## A table of films that contain phosphorus with their electron affinity and band gap

For 11 films that contain phosphorus, the electron affinity and band gap were calculated with LDA, using VASP, and are collected in the table that follows. Before these calculations, the structures were relaxed with a different method, PBE.

| crystal | crystal structure | film | electron affinity (eV) | band gap (eV) |
|---|---|---|---|---|
| GaP(110) | zinc blende | 7.8 Å | 4.4 | 1.17 |
| B7P5N2(110) | – | 11 Å, N at the surface | 4.9 | 0.32 |
| B7As2P5(110) | – | 11 Å, As at the surface | 5.2 | 0.25 |
| AlGa4P5(100) | I-4m2 | 7.8 Å | 4.4 | 1.19 |
| Al2AsP(11-20) | R3m | 11.9 Å | 4.6 | 1.05 |
| Pb2PF(11-20) | R-3m | 4.2 Å | 3.3 | 1.02 |
| AlGa2In2P5(11-20) | R3m | 8.0 Å | 4.3 | 1.29 |
| BP(10-10) | wurtzite | 8.3 Å | 4.7 | 0.66 |
| InP(110) | zinc blende | 6.3 Å | 4.8 | 0.63 |
| Al2InP3(11-20) | P3m1 | 8.0 Å | 4.4 | 1.37 |
| B2PN(11-20) | R3m | 7.3 Å | 5.1 | 0.15 |

Of the crystals in the table, Al2InP3(11-20) has the largest band gap, at 1.37 eV, and B2PN(11-20) the smallest, at 0.15 eV. A general tendency may be observed here: the larger the electron affinity, the smaller, as a rule, the band gap. Consider, as a counterexample, AlGa4P5(100) and Pb2PF(11-20). The electron affinity is 4.4 eV for AlGa4P5(100) and 3.3 eV for Pb2PF(11-20), whereas the band gap is 1.19 eV and 1.02 eV, so the band gap of AlGa4P5(100) is larger despite its larger electron affinity. For the 4 crystals that contain boron, the mean band gap amounts to 0.35 eV, compared with 1.10 eV for the remainder of the table.